Volume per atom and band gap for a set of crystals of space group Amm2 that contain arsenic

This table collects calculated volume per atom and band gap for 8 crystals of space group Amm2 that contain arsenic. The calculations were carried out in VASP with r2SCAN.

| crystal | volume per atom (Å³) | band gap (eV) |
|---|---|---|
| In4Sb3As | 33.5 | 0.0 |
| Ga4Sb3As | 27.3 | 0.0 |
| Al2In2SbAs3 | 27.1 | 0.7 |
| AlGa2InAs4 | 24.2 | 0.8 |
| Al4Sb3As | 27.8 | 0.8 |
| B8SbAsP6 | 12.6 | 1.2 |
| MgSiAs2O8 | 11.2 | 2.9 |
| TaNb2AsO10 | 15.9 | 3.4 |

The data suggest that the volume per atom tends to decrease as the band gap increases, even if not every crystal follows this. Al4Sb3As and Al2In2SbAs3 are a case where the tendency fails, since Al4Sb3As has the larger band gap (0.8 eV compared with 0.7 eV) but a volume per atom that is larger (27.8 Å³ compared with 27.1 Å³). Averaged over the 5 crystals that contain antimony, the band gap is 0.5 eV, compared with 2.4 eV for the rest.